# Ionisation energy and band gap across a set of films with (100) faces

We take 11 films with (100) faces and compare their ionisation energy and band gap, calculated with HSEsol using VASP. The crystal structures were relaxed beforehand with PBEsol, a different method from the one used here.

```
crystal           crystal structure                    film  ionisation energy (eV)  band gap (eV)
Ca2ZrGeB2P2(100)                  –  8 Å, Zr at the surface                   3.493           0.45
YSc2InN4(100)                 I-4m2                  11.6 Å                   4.333           1.93
SiGeSn(100)                    C2/m        12.4 Å, H-capped                   4.801           1.05
Pb4TeSe3(100)                  C2/m                  21.4 Å                   5.413           0.93
GaInAs2(100)                 Pmn2_1                   4.2 Å                   5.652           2.20
Al3Ga2As3P2(100)               Imm2                   7.9 Å                   5.791           1.73
AlPS4(100)                      I-4                   5.5 Å                   6.915           4.03
TiGeO4(100)                  Pmn2_1                   7.3 Å                   7.313           3.33
ZrTiO4(100)                   I-4m2                   5.8 Å                   7.744           4.15
HfTiO4(100)                      C2                   7.3 Å                   8.840           4.69
TiO2(100)                  P4_2/mnm                   6.9 Å                   8.954           3.71
```

A higher ionisation energy usually comes with a larger band gap here, with some exceptions. Compare Pb4TeSe3(100) and YSc2InN4(100). The ionisation energy of Pb4TeSe3(100) is higher (5.413 eV against 4.333 eV), but its band gap is smaller (0.93 eV against 1.93 eV).

HfTiO4(100) has the largest band gap in the table, 4.69 eV, while Ca2ZrGeB2P2(100) has the smallest, 0.45 eV. The mean band gap is 3.97 eV for the 4 crystals that contain oxygen and 1.76 eV for all the others.